### Calculated Young's modulus, mean nearest-neighbour distance and bulk modulus for crystals of three elements

We used UPET with PET-OMat-S to calculate the Young's modulus, mean nearest-neighbour distance and bulk modulus of 13 crystals of three elements. The table shows what came out.

| crystal | Young's modulus (GPa) | mean nearest-neighbour distance (Å) | bulk modulus (GPa) |
|---|---|---|---|
| Al3As3N8 (Pm) | 184 | 1.8279 | 122.4 |
| VHI (P6_3/mmc) | 26 | 2.1047 | 38.6 |
| ZrNbN2 (C2/m) | 271 | 2.2294 | 256.6 |
| Zr7WN8 (P-3m1) | 287 | 2.2928 | 235.9 |
| Y3Sc4N7 (C2/m) | 309 | 2.2994 | 169.0 |
| Sc3AlC (Pm-3m) | 190 | 2.4425 | 97.8 |
| AlFeCo2 (Cmcm) | 252 | 2.4533 | 182.3 |
| Pd4SiGe (P4/mmm) | 111 | 2.4914 | 140.2 |
| Mg4Se3S (P-43m) | 43 | 2.5295 | 46.7 |
| Cd5TeSe4 (I-4m2) | 41 | 2.7114 | 42.2 |
| Nb6SnPb (Pm-3) | 46 | 2.7225 | 140.1 |
| TaNbPt6 (P4/mmm) | 201 | 2.8182 | 258.5 |
| K2PdAs2 (Cmcm) | 27 | 2.8469 | 18.4 |

In general, the bulk modulus and the Young's modulus go up together, although not in every case. TaNbPt6 and Y3Sc4N7 depart from this pattern. The bulk modulus is higher for TaNbPt6 (258.5 GPa) than for Y3Sc4N7 (169.0 GPa), yet the Young's modulus of TaNbPt6, at 201 GPa, is lower than the 309 GPa found for Y3Sc4N7. Looking at the bulk modulus, the two ends are TaNbPt6 (258.5 GPa) and K2PdAs2 (18.4 GPa). We split the table into the 3 crystals that contain niobium and the others. The mean bulk modulus is 218.4 GPa for the first group and 109.3 GPa for the second.